For 13 crystals that contain hafnium, the Debye temperature, Young's modulus, maximum zone-centre phonon frequency without LO shift and minimum optical phonon frequency listed here were calculated with MACE-MPA-0, using MACE 0.3.16.

<table>
<tr><th>crystal</th><th>structure</th><th>elastic Debye temperature (K)</th><th>Young's modulus (GPa)</th><th>max. phonon at Γ, no LO shift (cm⁻¹)</th><th>min. optical phonon at Γ (cm⁻¹)</th></tr>
<tr><td>ZrHfSiC</td><td>P4/mmm</td><td>454.22</td><td>238</td><td>412.85</td><td>−63.6</td></tr>
<tr><td>CaHfRu4Ge4</td><td>C2/m</td><td>273.76</td><td>106</td><td>282.11</td><td>−36.4</td></tr>
<tr><td>ScHf2Nb</td><td>Pmm2</td><td>235.65</td><td>99</td><td>169.37</td><td>37.3</td></tr>
<tr><td>HfTaNbRu3</td><td>P4mm</td><td>246.29</td><td>122</td><td>177.22</td><td>50.2</td></tr>
<tr><td>Hf3Cr2N5</td><td>R-3m</td><td>455.99</td><td>266</td><td>477.06</td><td>57.9</td></tr>
<tr><td>ZrHf2WN4</td><td>P3m1</td><td>470.31</td><td>326</td><td>557.38</td><td>70.0</td></tr>
<tr><td>BaSrHfGeO6</td><td>F-43m</td><td>516.85</td><td>246</td><td>728.13</td><td>70.7</td></tr>
<tr><td>Zr2Hf3TiN6</td><td>Cm</td><td>532.26</td><td>344</td><td>514.68</td><td>90.4</td></tr>
<tr><td>Hf2Al3Pd</td><td>R-3m</td><td>388.66</td><td>202</td><td>405.71</td><td>94.3</td></tr>
<tr><td>HfCo2MoSi2</td><td>Pmn2_1</td><td>457.74</td><td>259</td><td>394.39</td><td>101.0</td></tr>
<tr><td>ZrHf2CN2</td><td>I4/mmm</td><td>554.17</td><td>414</td><td>484.09</td><td>106.1</td></tr>
<tr><td>ZrHfZn</td><td>I4mm</td><td>258.82</td><td>110</td><td>170.29</td><td>118.3</td></tr>
<tr><td>HfTaC2</td><td>P-6m2</td><td>365.10</td><td>215</td><td>539.78</td><td>129.4</td></tr>
</table>

Across the table, the maximum zone-centre phonon frequency without LO shift is highest for BaSrHfGeO6 (728.13 cm⁻¹) and lowest for ScHf2Nb (169.37 cm⁻¹). In general, a higher Debye temperature goes together with a higher maximum zone-centre phonon frequency without LO shift, though not in every case. One exception is HfCo2MoSi2: its Debye temperature is higher than that of HfTaC2 (457.74 K against 365.10 K), yet its maximum zone-centre phonon frequency without LO shift, 394.39 cm⁻¹, is lower than that of HfTaC2, 539.78 cm⁻¹. A negative phonon frequency in the table should be read as an imaginary one. It follows that a structure showing such a frequency is not stable in its present form. Whether every one of these crystals can be made is not something these calculations reveal, and some exist only on paper.